Crystals that contain titanium: Drude plasma energy, c-axis product of resistivity and mean free path and mean nearest-neighbour distance

Calculated values of the Drude plasma energy, c-axis product of resistivity and mean free path and mean nearest-neighbour distance for 15 crystals that contain titanium are collected in the table. The calculations used PBEsol in the unnamed plane-wave code.

| crystal | structure | Drude plasma energy (eV) | c-axis product of resistivity and mean free path (×10⁻¹⁶ Ω m²) | mean nearest-neighbour distance (Å) |
|---|---|---|---|---|
| TiIn2Ag | P3m1 | 3.041 | 50.8 | 2.9092 |
| Ti2InN | R3m | 3.239 | 21.1 | 2.2957 |
| TiAlPt2 | P4mm | 3.295 | 11.0 | 2.5788 |
| HfTiPC | P3m1 | 3.665 | 16.3 | 2.2946 |
| Ti2AlN | R3m | 3.715 | 18.9 | 2.2474 |
| Ti2CuRu | P4mm | 4.078 | 8.6 | 2.5610 |
| TiNb2CN2 | P-6m2 | 4.226 | 12.3 | 2.1875 |
| Ti2VC3 | I4/mmm | 4.470 | 11.3 | 2.0858 |
| Ti2NiMo | P4/mmm | 4.509 | 14.4 | 2.6416 |
| Ti2Pd | I4/mmm | 4.524 | 13.8 | 2.7103 |
| ZrTiN | P4/nmm | 4.759 | 9.4 | 2.1167 |
| Zr2TiAl | P4/mmm | 4.819 | 12.3 | 2.9896 |
| TiTaAl2 | I4/mmm | 4.983 | 10.2 | 2.7996 |
| TiTaMo | P3m1 | 5.044 | 5.9 | 2.7116 |
| TiTaB2 | P4/mmm | 6.326 | 9.0 | 2.2613 |

TiIn2Ag has the largest c-axis product of resistivity and mean free path in the table, 50.8 ×10⁻¹⁶ Ω m², and TiTaMo the smallest, 5.9 ×10⁻¹⁶ Ω m². On the whole, the c-axis product of resistivity and mean free path is smaller where the Drude plasma energy is higher. Compare Zr2TiAl with Ti2CuRu. The Drude plasma energy of Zr2TiAl is higher (4.819 eV against 4.078 eV), while its c-axis product of resistivity and mean free path is larger (12.3 ×10⁻¹⁶ Ω m² against 8.6 ×10⁻¹⁶ Ω m²). A second exception involves Ti2NiMo and TiAlPt2. Ti2NiMo has the higher Drude plasma energy (4.509 eV against 3.295 eV), yet its c-axis product of resistivity and mean free path of 14.4 ×10⁻¹⁶ Ω m² is larger than the 11.0 ×10⁻¹⁶ Ω m² found for TiAlPt2.